Screening of films that contain oxygen by mean nearest-neighbour distance, electron affinity, ionisation energy and band gap

We ran PBE+D3 calculations in SIESTA for 15 films that contain oxygen. The table gives the resulting mean nearest-neighbour distance, electron affinity, ionisation energy and band gap for each of them.

\begin{tabular}{lrrrrrr}
\hline
crystal & crystal structure & film & mean nearest-neighbour distance (Å) & electron affinity (eV) & ionisation energy (eV) & band gap (eV) \\
\hline
SnO2(100) & – & 11 Å, O at the surface & 2.0802 & 6.63 & 7.5 & 0.824 \\
SnSiO4(010) & Cmmm & 9.7 Å & 1.8704 & 6.04 & 7.0 & 0.937 \\
SiGeO4(100) & Cmmm & 9.2 Å & 1.7927 & 5.71 & 7.7 & 1.972 \\
GeO2(0001) & P3\_221 & 7.6 Å & 1.7936 & 5.68 & 8.1 & 2.406 \\
In2O3(0001) & R-3c & 9.7 Å & 2.1189 & 5.32 & 6.7 & 1.354 \\
CdO(110) & zinc blende & 10.9 Å & 2.1799 & 5.02 & 5.6 & 0.559 \\
ZnSnO3(0001) & R-3 & 9.5 Å & 2.0086 & 4.98 & 6.9 & 1.908 \\
SiO2(0001) & P3\_121 & 5.4 Å & 1.5966 & 4.89 & 8.3 & 3.438 \\
CdSO4(100) & Pmn2\_1 & 9.9 Å & 1.6372 & 4.82 & 7.4 & 2.545 \\
ZnO(10-10) & wurtzite & 5.6 Å & 1.9096 & 4.50 & 6.0 & 1.534 \\
Zn5Se3O2(110) & – & 10 Å, O at the surface & 2.1982 & 4.45 & 5.0 & 0.553 \\
MgPbO2(100) & P4/nmm & 6.4 Å & 2.0955 & 3.35 & 4.6 & 1.290 \\
LaSbO4(010) & Pbcn & 12.9 Å & 2.0730 & 2.82 & 5.1 & 2.261 \\
La2O3(0001) & P-3m1 & 12.1 Å & 2.4368 & 1.42 & 5.5 & 4.053 \\
MgO(001) & rock salt & 12.6 Å & 2.1136 & 1.14 & 5.1 & 3.962 \\
\hline
\end{tabular}

As a rule, though not without exceptions, a crystal with a higher ionisation energy in this table has a smaller mean nearest-neighbour distance. Not every crystal fits, though. In2O3(0001) has an ionisation energy of 6.7 eV against 5.1 eV for LaSbO4(010), but its mean nearest-neighbour distance, at 2.1189 Å, is larger than the 2.0730 Å of LaSbO4(010).

Splitting the table helps here: crystals that contain silicon (3 of them) average 7.7 eV in ionisation energy, the remaining ones 6.1 eV. The ionisation energy hardly separates SnO2(100) from CdSO4(100) (7.5 eV against 7.4 eV), while the mean nearest-neighbour distance does, at 2.0802 Å and 1.6372 Å.